# Calculated formation energy, net spin moment per atom and volume per atom for crystals of three elements

Listed here are 11 crystals of three elements, each with its formation energy, net spin moment per atom and volume per atom as calculated in VASP at the PBE+U level.

```json
[
  {"crystal": "CrHgO3 (P4/mbm)", "formation energy (eV/atom)": -1.32, "net moment per atom (μB)": 0.4, "volume per atom (Å³)": 11.6},
  {"crystal": "Ca3Mn2O6 (R-3c)", "formation energy (eV/atom)": -2.75, "net moment per atom (μB)": 0.2, "volume per atom (Å³)": 12.1},
  {"crystal": "FeSbO3 (R3c)", "formation energy (eV/atom)": -1.67, "net moment per atom (μB)": 0.0, "volume per atom (Å³)": 13.4},
  {"crystal": "Hf2CoO5 (Cmcm)", "formation energy (eV/atom)": -3.32, "net moment per atom (μB)": 0.4, "volume per atom (Å³)": 13.5},
  {"crystal": "FeAgF4 (P2_1/c)", "formation energy (eV/atom)": -2.19, "net moment per atom (μB)": 0.0, "volume per atom (Å³)": 14.5},
  {"crystal": "KCr3F10 (Fdd2)", "formation energy (eV/atom)": -3.05, "net moment per atom (μB)": 0.2, "volume per atom (Å³)": 14.6},
  {"crystal": "V2Ag6O7 (P2/c)", "formation energy (eV/atom)": -1.19, "net moment per atom (μB)": 0.0, "volume per atom (Å³)": 15.8},
  {"crystal": "GdZnGe (P6_3/mmc)", "formation energy (eV/atom)": -0.65, "net moment per atom (μB)": 0.0, "volume per atom (Å³)": 21.0},
  {"crystal": "Eu3Ni2Si (Fd-3m)", "formation energy (eV/atom)": -0.08, "net moment per atom (μB)": 3.7, "volume per atom (Å³)": 22.4},
  {"crystal": "EuFe4Sb12 (Im-3)", "formation energy (eV/atom)": -0.18, "net moment per atom (μB)": 0.3, "volume per atom (Å³)": 23.0},
  {"crystal": "Eu5Au2Sb (I4/mcm)", "formation energy (eV/atom)": -0.75, "net moment per atom (μB)": 4.6, "volume per atom (Å³)": 32.7}
]
```

The volume per atom and the formation energy broadly move together here, with a larger volume per atom typically paired with a higher formation energy. One exception to this is KCr3F10, which has a larger volume per atom than CrHgO3 (14.6 Å³ against 11.6 Å³), yet its formation energy of -3.05 eV/atom is lower than the -1.32 eV/atom of CrHgO3. Likewise, Hf2CoO5 has a larger volume per atom than Ca3Mn2O6, with 13.5 Å³ against 12.1 Å³, and still its formation energy of -3.32 eV/atom is lower than the -2.75 eV/atom found for Ca3Mn2O6.